## Computed mean nearest-neighbour distance and shear modulus of crystals of space group C2/c

We run MACE 0.3.16 with MACE-MPA-0 on 8 crystals of space group C2/c and report their calculated mean nearest-neighbour distance and shear modulus in the table.

```json
[
  {"crystal": "AlCo2Cu", "mean nearest-neighbour distance (Å)": 2.5013, "shear modulus (GPa)": 59},
  {"crystal": "NiPd3", "mean nearest-neighbour distance (Å)": 2.6609, "shear modulus (GPa)": 57},
  {"crystal": "MgTiO3", "mean nearest-neighbour distance (Å)": 1.8572, "shear modulus (GPa)": 41},
  {"crystal": "CoNiRuGe6", "mean nearest-neighbour distance (Å)": 2.4748, "shear modulus (GPa)": 32},
  {"crystal": "SrC2", "mean nearest-neighbour distance (Å)": 1.7580, "shear modulus (GPa)": 19},
  {"crystal": "Zn3As2O8", "mean nearest-neighbour distance (Å)": 1.7693, "shear modulus (GPa)": 19},
  {"crystal": "SnPb2TeS2", "mean nearest-neighbour distance (Å)": 2.9727, "shear modulus (GPa)": 19},
  {"crystal": "Al2AuBi2", "mean nearest-neighbour distance (Å)": 2.7375, "shear modulus (GPa)": 12}
]
```

AlCo2Cu shows the highest shear modulus in the table (59 GPa), while Al2AuBi2 shows the lowest (12 GPa). In this table, the shear modulus and the mean nearest-neighbour distance show no clear relation.